For 13 crystals of three elements, the effective hole mass and effective electron mass given here were obtained from calculations with PBE, performed in GPAW. Structural relaxation preceded these calculations and was performed with rev-vdW-DF2. The column for mean atomic mass is derived from the composition of each crystal rather than from the calculations.

<table>
<tr><th>crystal</th><th>hole mass (mₑ)</th><th>electron mass (mₑ)</th><th>mean atomic mass (u)</th></tr>
<tr><td>LiPO2 (P4mm)</td><td>0.90</td><td>0.57</td><td>17.48</td></tr>
<tr><td>Sc2Ge2S5 (P-3m1)</td><td>0.53</td><td>0.38</td><td>43.94</td></tr>
<tr><td>Ga2PF (R3m)</td><td>0.12</td><td>0.10</td><td>47.35</td></tr>
<tr><td>Ge2NCl (Pmn2_1)</td><td>0.74</td><td>0.44</td><td>48.68</td></tr>
<tr><td>Ga2PCl (P-6m2)</td><td>1.03</td><td>0.80</td><td>51.47</td></tr>
<tr><td>ZnSnO2 (P4mm)</td><td>0.90</td><td>0.37</td><td>54.02</td></tr>
<tr><td>Ge2SeS (Pmn2_1)</td><td>0.31</td><td>0.27</td><td>64.07</td></tr>
<tr><td>Ge2SeS (P2_1/m)</td><td>0.48</td><td>0.26</td><td>64.07</td></tr>
<tr><td>GePSe3 (C2/m)</td><td>0.43</td><td>0.20</td><td>68.10</td></tr>
<tr><td>Ge4Se3S (Pm)</td><td>0.60</td><td>0.24</td><td>69.94</td></tr>
<tr><td>Ge2IN (Pmn2_1)</td><td>0.36</td><td>0.55</td><td>71.54</td></tr>
<tr><td>Ge3SnSe4 (Cc)</td><td>0.47</td><td>0.21</td><td>81.56</td></tr>
<tr><td>MoTeSe (P6_3mc)</td><td>1.18</td><td>0.55</td><td>100.84</td></tr>
</table>

As a rule, though with some deviations, the crystals whose effective electron mass is larger are also those whose effective hole mass is larger. A counterexample is provided by Ge2IN and Ge4Se3S. With an effective electron mass of 0.55 mₑ, Ge2IN exceeds the 0.24 mₑ of Ge4Se3S in this respect, yet its effective hole mass is smaller: 0.36 mₑ, as opposed to 0.60 mₑ for Ge4Se3S. Another exception concerns Ge2SeS (Pmn2_1), whose effective electron mass of 0.27 mₑ is larger than the 0.21 mₑ of Ge3SnSe4, while its effective hole mass of 0.31 mₑ is nonetheless smaller than the 0.47 mₑ of Ge3SnSe4. The effective electron mass ranges from 0.10 mₑ for Ga2PF to 0.80 mₑ for Ga2PCl. Among the crystals in the table, 6 contain selenium. Their mean effective electron mass is 0.29 mₑ, compared with 0.46 mₑ for the remainder.